For 6 crystals that contain magnesium we calculated the mean nearest-neighbour distance and band gap with HSE06, using the unnamed plane-wave code, and collected the results in the table below.

\begin{tabular}{lrr}
\hline
crystal & mean nearest-neighbour distance (Å) & band gap (eV) \\
\hline
MgPd4O8 (R-3m) & 2.02 & 0.00 \\
MgCdS2 (P-4m2) & 2.48 & 3.14 \\
MgSiSe3 (R-3) & 2.49 & 1.56 \\
MgSnAsP (R3m) & 2.51 & 0.44 \\
MgSn2P2 (R-3m) & 2.68 & 0.00 \\
MgCdTe2 (Cm) & 2.81 & 2.33 \\
\hline
\end{tabular}

Sorting by mean nearest-neighbour distance does not put the crystals in any recognisable order of band gap. Of the crystals listed, MgCdTe2 has the largest mean nearest-neighbour distance (2.81 Å) and MgPd4O8 the smallest (2.02 Å).